### Calculated values of work function, mean nearest-neighbour distance and band gap across films that contain phosphorus

The table below lists the calculated work function, mean nearest-neighbour distance and band gap of 15 films that contain phosphorus. All values were obtained with PBEsol in the unnamed code.

```
crystal             crystal structure                     film  work function (eV)  mean nearest-neighbour distance (Å)  band gap (eV)
Li2AuP(0001)                 P6_3/mmc                   15.5 Å               1.901                                 2.50           0.00
EuZn2P2(11-20)                  P-3m1                    6.0 Å               3.510                                 2.47           0.00
LaIrP(110)                     I4_1md                    8.7 Å               3.519                                 2.53           0.00
Ga5Sb2P3(110)                       –  10 Å, Sb at the surface               4.073                                 2.37           0.00
Nb2AsP(010)                        Pc                   19.1 Å               4.076                                 2.52           0.00
Nb10Sb6As9P5(010)                   –   8 Å, Sb at the surface               4.497                                 2.55           0.00
MoP(11-20)                    WC type                    8.0 Å               4.582                                 2.40           0.00
Mn2CoNiP2(010)                 P2_1/m                    3.4 Å               4.628                                 2.26           0.00
Ta2Mo2AsP3(010)                    Cm                    8.3 Å               4.699                                 2.44           0.00
TaNbP2(100)                      Imm2                    6.6 Å               4.714                                 2.45           0.00
Mg3Cu20Hg2P10(001)                  –   9 Å, Hg at the surface               4.747                                 2.30           0.00
Mg3Cd2Cu20P10(001)                  –   9 Å, Cd at the surface               4.758                                 2.30           0.00
RuPSe(010)                     P2_1/c                    8.9 Å               4.764                                 2.31           0.00
CuPSe(001)                       Pnma                    5.4 Å               4.873                                 2.18           0.00
RhP2(100)                      P2_1/c                    5.3 Å               4.987                                 2.21           0.00
```

As a rule, though not without exceptions, a larger work function goes along with a smaller mean nearest-neighbour distance in this set. An exception is Nb10Sb6As9P5(010): its work function is larger than that of EuZn2P2(11-20) (4.497 eV against 3.510 eV), yet its mean nearest-neighbour distance is larger (2.55 Å against 2.47 Å). The mean nearest-neighbour distance ranges from 2.18 Å for CuPSe(001) up to 2.55 Å for Nb10Sb6As9P5(010).